Using r2SCAN in the unnamed code, we computed the surface energy, mean nearest-neighbour distance and density of states near the Fermi level of 20 films with (100) faces. The table summarizes these results.

```json
[
  {"crystal": "Ti2In5(100)", "crystal structure": "P4/mbm", "film": "9.9 Å", "surface energy (J/m²)": 1.2, "mean nearest-neighbour distance (Å)": 2.9015, "DOS within 0.2 eV of the Fermi level (states/eV per atom)": 0.83},
  {"crystal": "BaSi(100)", "crystal structure": "Cmcm", "film": "4.9 Å", "surface energy (J/m²)": 0.7, "mean nearest-neighbour distance (Å)": 2.8026, "DOS within 0.2 eV of the Fermi level (states/eV per atom)": 1.11},
  {"crystal": "Nb5W2(100)", "crystal structure": "I4/mmm", "film": "8.0 Å", "surface energy (J/m²)": 3.0, "mean nearest-neighbour distance (Å)": 2.7045, "DOS within 0.2 eV of the Fermi level (states/eV per atom)": 0.92},
  {"crystal": "TaPd8(100)", "crystal structure": "I4/mmm", "film": "12.4 Å", "surface energy (J/m²)": 1.9, "mean nearest-neighbour distance (Å)": 2.6947, "DOS within 0.2 eV of the Fermi level (states/eV per atom)": 0.79},
  {"crystal": "BaIrGe(100)", "crystal structure": "P4/nmm", "film": "10.5 Å", "surface energy (J/m²)": 0.8, "mean nearest-neighbour distance (Å)": 2.6735, "DOS within 0.2 eV of the Fermi level (states/eV per atom)": 0.57},
  {"crystal": "VAl3(100)", "crystal structure": "I4/mmm", "film": "7.5 Å", "surface energy (J/m²)": 2.1, "mean nearest-neighbour distance (Å)": 2.6330, "DOS within 0.2 eV of the Fermi level (states/eV per atom)": 0.72},
  {"crystal": "WGe2(100)", "crystal structure": "I4/mmm", "film": "8.3 Å", "surface energy (J/m²)": 2.0, "mean nearest-neighbour distance (Å)": 2.6288, "DOS within 0.2 eV of the Fermi level (states/eV per atom)": 0.49},
  {"crystal": "NbW8(100)", "crystal structure": "I4/mmm", "film": "4.8 Å", "surface energy (J/m²)": 4.5, "mean nearest-neighbour distance (Å)": 2.6245, "DOS within 0.2 eV of the Fermi level (states/eV per atom)": 1.47},
  {"crystal": "ZrTiSi2Ge2(100)", "crystal structure": "C2", "film": "8.7 Å", "surface energy (J/m²)": 1.5, "mean nearest-neighbour distance (Å)": 2.5668, "DOS within 0.2 eV of the Fermi level (states/eV per atom)": 0.42},
  {"crystal": "TiSiGe(100)", "crystal structure": "C2/c", "film": "10.6 Å", "surface energy (J/m²)": 1.7, "mean nearest-neighbour distance (Å)": 2.5525, "DOS within 0.2 eV of the Fermi level (states/eV per atom)": 0.45},
  {"crystal": "WMoSi4(100)", "crystal structure": "Cmmm", "film": "4.5 Å", "surface energy (J/m²)": 2.3, "mean nearest-neighbour distance (Å)": 2.5171, "DOS within 0.2 eV of the Fermi level (states/eV per atom)": 0.65},
  {"crystal": "AlCu(100)", "crystal structure": "C2/m", "film": "18.9 Å", "surface energy (J/m²)": 1.5, "mean nearest-neighbour distance (Å)": 2.4495, "DOS within 0.2 eV of the Fermi level (states/eV per atom)": 0.23},
  {"crystal": "ZrHfN(100)", "crystal structure": "Cmmm", "film": "11.2 Å", "surface energy (J/m²)": 2.3, "mean nearest-neighbour distance (Å)": 2.2167, "DOS within 0.2 eV of the Fermi level (states/eV per atom)": 0.60},
  {"crystal": "Ta2VC3(100)", "crystal structure": "Immm", "film": "9.2 Å", "surface energy (J/m²)": 3.3, "mean nearest-neighbour distance (Å)": 2.0835, "DOS within 0.2 eV of the Fermi level (states/eV per atom)": 0.40},
  {"crystal": "WO2(100)", "crystal structure": "rutile", "film": "5.0 Å", "surface energy (J/m²)": 2.0, "mean nearest-neighbour distance (Å)": 1.9374, "DOS within 0.2 eV of the Fermi level (states/eV per atom)": 0.49},
  {"crystal": "CaCu2O3(100)", "crystal structure": "Pmmn", "film": "6.1 Å", "surface energy (J/m²)": 0.9, "mean nearest-neighbour distance (Å)": 1.9128, "DOS within 0.2 eV of the Fermi level (states/eV per atom)": 0.71},
  {"crystal": "RuB2(100)", "crystal structure": "Pmmn", "film": "11.4 Å", "surface energy (J/m²)": 2.7, "mean nearest-neighbour distance (Å)": 1.8985, "DOS within 0.2 eV of the Fermi level (states/eV per atom)": 0.25},
  {"crystal": "TiNbO4(100)", "crystal structure": "I-4m2", "film": "5.9 Å", "surface energy (J/m²)": 0.9, "mean nearest-neighbour distance (Å)": 1.8977, "DOS within 0.2 eV of the Fermi level (states/eV per atom)": 0.18},
  {"crystal": "TiWO4(100)", "crystal structure": "I-4m2", "film": "7.8 Å", "surface energy (J/m²)": 1.0, "mean nearest-neighbour distance (Å)": 1.8831, "DOS within 0.2 eV of the Fermi level (states/eV per atom)": 0.14},
  {"crystal": "LuNi2B2C(100)", "crystal structure": "I4/mmm", "film": "3.5 Å", "surface energy (J/m²)": 2.4, "mean nearest-neighbour distance (Å)": 1.7943, "DOS within 0.2 eV of the Fermi level (states/eV per atom)": 0.51}
]
```

The density of states near the Fermi level reaches its maximum of 1.47 states/eV per atom for NbW8(100). Its minimum, 0.14 states/eV per atom, belongs to TiWO4(100). Crystals with a higher density of states near the Fermi level tend to have a larger mean nearest-neighbour distance. The trend is not strict. An exception appears for CaCu2O3(100) and ZrTiSi2Ge2(100). Their densities of states near the Fermi level are 0.71 states/eV per atom and 0.42 states/eV per atom, so the density of states near the Fermi level of CaCu2O3(100) is higher. Their mean nearest-neighbour distances are 1.9128 Å and 2.5668 Å, so the mean nearest-neighbour distance of CaCu2O3(100) is smaller. The trend likewise fails for LuNi2B2C(100) and AlCu(100). With 0.51 states/eV per atom against 0.23 states/eV per atom, LuNi2B2C(100) has the higher density of states near the Fermi level. The mean nearest-neighbour distance of LuNi2B2C(100) (1.7943 Å) is still smaller than that of AlCu(100) (2.4495 Å). The mean density of states near the Fermi level is 0.86 states/eV per atom over the 3 crystals that contain niobium. It is 0.55 states/eV per atom over the remaining crystals.